**Worked example: the density of states near the Fermi level and c-axis Drude plasma energy of crystals of the WC type**

We begin with a table of 7 crystals of the WC type. It shows the density of states near the Fermi level and c-axis Drude plasma energy of each crystal, calculated in FLEUR MaX-R8.1 with PBEsol. All structures had been relaxed beforehand, using PBE.

| crystal | DOS within 0.2 eV of the Fermi level (states/eV per atom) | c-axis Drude plasma energy (eV) |
|---|---|---|
| LiIr | 0.65 | 0.504 |
| IrRu | 0.96 | 7.827 |
| NbP | 0.27 | 2.614 |
| LiPt | 0.31 | 3.332 |
| NbN | 0.12 | 1.363 |
| AlAg | 0.26 | 6.907 |
| AlCu | 0.25 | 6.319 |

Of the crystals in the table, IrRu has the highest c-axis Drude plasma energy, 7.827 eV, and LiIr has the lowest, 0.504 eV. Knowing the density of states near the Fermi level of a crystal in this table does not allow a reliable guess at its c-axis Drude plasma energy.